Computed formation energy and volume per atom for crystals that contain germanium

For 12 crystals that contain germanium, we calculated the formation energy and volume per atom with r2SCAN, using the unnamed plane-wave code, and the results are collected in the table below. The mean atomic mass in the table is not a calculated result, but follows directly from the chemical formula.

```
crystal              formation energy (eV/atom)  volume per atom (Å³)  mean atomic mass (u)
SiGeO4 (C2/m)                            -2.235                 9.425                  27.5
YNbBe2Ge2 (P-3m1)                        -0.540                15.536                  57.5
Ni3PdIr4Si5Ge3 (Pm)                      -0.509                14.076                  88.1
WSiGe (Cm)                               -0.070                14.226                  94.9
Ge7Sn (P3m1)                              0.046                24.327                  78.4
CoGe2 (rutile)                            0.057                16.521                  68.1
Si2GeSn5 (I-42m)                          0.101                29.470                  90.3
Si9GeC2 (Cm)                              0.192                16.581                  29.1
ZrSi3Ge5Pb (Imm2)                         0.207                24.675                  74.6
Si2Ge2SnC (Cm)                            0.348                19.203                  55.4
TaSiGe4Pb2 (P-42m)                        0.452                27.146                 114.2
Si4Ge3SnPb3C5 (Pm)                        0.614                18.012                  70.7
```

The highest formation energy in the table belongs to Si4Ge3SnPb3C5 (0.614 eV/atom), and the lowest belongs to SiGeO4 (-2.235 eV/atom). In general, the volume per atom is larger where the formation energy is higher, although the trend is not strict.

The trend does not hold for Si4Ge3SnPb3C5 and Si2GeSn5. Although the formation energy of Si4Ge3SnPb3C5, 0.614 eV/atom, is higher than that of Si2GeSn5, 0.101 eV/atom, its volume per atom is smaller, at 18.012 Å³ against 29.470 Å³. Si9GeC2 and Ge7Sn likewise do not follow the pattern: with a formation energy of 0.192 eV/atom, Si9GeC2 lies above Ge7Sn at 0.046 eV/atom, but the volume per atom of Si9GeC2, 16.581 Å³, is smaller than the 24.327 Å³ found for Ge7Sn. Of the entries, 3 crystals contain lead, and their mean formation energy is 0.424 eV/atom, whereas the remaining crystals average -0.290 eV/atom.